**Screening crystals of three elements by elastic constant C11 and bulk modulus**

The table below lists the elastic constant C11 and bulk modulus of 8 crystals of three elements, calculated with BLYP in VASP.

| crystal | structure | C11 (GPa) | bulk modulus (GPa) |
|---|---|---|---|
| V2FeW | Heusler | 387.46 | 214.92 |
| V2FeMo | Heusler | 387.32 | 206.70 |
| BaTaO3 | cubic perovskite | 311.51 | 165.98 |
| BaTiO3 | cubic perovskite | 259.59 | 153.09 |
| BaZrO3 | cubic perovskite | 269.26 | 141.27 |
| TiNbAl2 | P4/mmm | 222.54 | 116.94 |
| LiZnP | half-Heusler | 111.47 | 54.73 |
| LiZnAs | half-Heusler | 89.50 | 46.27 |

Where the bulk modulus is higher, the elastic constant C11 is usually higher too. The trend has exceptions. BaTiO3 has a higher bulk modulus than BaZrO3 (153.09 GPa against 141.27 GPa), yet its elastic constant C11, 259.59 GPa, is lower than that of BaZrO3, 269.26 GPa. V2FeW has the highest elastic constant C11 in the set, at 387.46 GPa, while the lowest elastic constant C11 belongs to LiZnAs, at 89.50 GPa.